## Table: density of states near the Fermi level and Fermi velocity of crystals that contain copper

This table holds the calculated density of states near the Fermi level and Fermi velocity of 8 crystals that contain copper. The calculations were done in PySCF at the PBE level.

```
crystal    structure  DOS within 0.2 eV of the Fermi level (states/eV per atom)  mean Fermi velocity (×10⁵ m/s)
CdCuS2         P-4m2                                                      0.798                             2.9
CoCuAg2        P-6m2                                                      0.640                             4.8
FeCu3         P4/mmm                                                      0.590                             4.6
GaCuO2        P4/mmm                                                      0.480                             4.1
MnCu3         P4/mmm                                                      0.465                             5.6
GaCuTeSe      P4/mmm                                                      0.443                             7.3
Al3Cu     Cu3Au type                                                      0.353                            12.4
Ga2Cu         P4/mmm                                                      0.268                            11.2
```

Looking at the density of states near the Fermi level column, the values range from 0.268 states/eV per atom for Ga2Cu up to 0.798 states/eV per atom for CdCuS2. In most cases, the crystal with the higher density of states near the Fermi level has the lower Fermi velocity. An exception: CoCuAg2 has a density of states near the Fermi level of 0.640 states/eV per atom and GaCuO2 one of 0.480 states/eV per atom, so the density of states near the Fermi level of CoCuAg2 is higher. Even so, the Fermi velocity of CoCuAg2 (4.8 ×10⁵ m/s) is higher than that of GaCuO2 (4.1 ×10⁵ m/s).